Each of the 13 crystals of the NiAs type below was calculated with r2SCAN+rVV10 in VASP, and the table gives the resulting Fermi velocity, volume per atom and lattice parameter c.

```
crystal  mean Fermi velocity (×10⁵ m/s)  volume per atom (Å³)  c (Å)
BAs                                11.9                 12.39  5.489
BS                                 11.1                 10.83  5.413
PtPb                                8.4                 22.10  5.508
PdPb                                8.4                 21.80  5.554
RhPb                                7.8                 20.47  5.792
IrPb                                6.9                 20.90  5.655
SnS                                 5.9                 24.43  7.310
TcN                                 5.8                  9.56  5.686
ScS                                 4.4                 17.94  6.369
NbN                                 4.2                 11.03  5.885
TaP                                 4.0                 15.63  6.679
ScSe                                3.4                 20.53  6.592
TiS                                 2.8                 14.75  6.420
```

No crystal here has a volume per atom above that of SnS, which is 24.43 Å³, and none has one below that of TcN, which is 9.56 Å³. Sorted by volume per atom, the crystals show no clear pattern in their lattice parameters c. The mean volume per atom is 21.32 Å³ for the 4 crystals that contain lead and 15.23 Å³ for those that do not.